Listed are 18 crystals of two elements and their densities of states near the Fermi level. The calculations used r2SCAN and were carried out in the unnamed plane-wave code. The structures were relaxed with a different method, PBE+D3(BJ), before these calculations. The mean atomic mass is given for reference. It is derived from the formula, not computed.

| crystal | structure | DOS within 0.2 eV of the Fermi level (states/eV per atom) | mean atomic mass (u) |
|---|---|---|---|
| HfTe2 | CdI2 type | 0.23 | 145 |
| NbS2 | CdI2 type | 0.53 | 52 |
| NbO2 | P6_3/mmc | 0.75 | 42 |
| PtSe2 | CdI2 type | 0.19 | 118 |
| Bi3Se4 | R-3m | 0.39 | 135 |
| CuBr2 | C2/m | 0.67 | 74 |
| TaSe2 | R3m | 0.57 | 113 |
| TaS2 | R3m | 0.52 | 82 |
| SiC3 | Pmm2 | 0.05 | 16 |
| VS2 | CdI2 type | 0.68 | 38 |
| TiSe2 | CdI2 type | 0.24 | 69 |
| IrS2 | P6_3/mmc | 0.75 | 85 |
| IrS2 | CdI2 type | 0.48 | 85 |
| TaS2 | P6_3/mmc | 0.72 | 82 |
| VS2 | Imma | 0.27 | 38 |
| VSe2 | CdI2 type | 0.42 | 70 |
| VS2 | R-3m | 0.68 | 38 |
| TaSe2 | P6_3/mmc | 0.77 | 113 |

TaSe2 (P6_3/mmc) has the highest density of states near the Fermi level in the table, 0.77 states/eV per atom. The lowest density of states near the Fermi level belongs to SiC3, at 0.05 states/eV per atom. Knowing the mean atomic mass of a crystal here says little about its density of states near the Fermi level.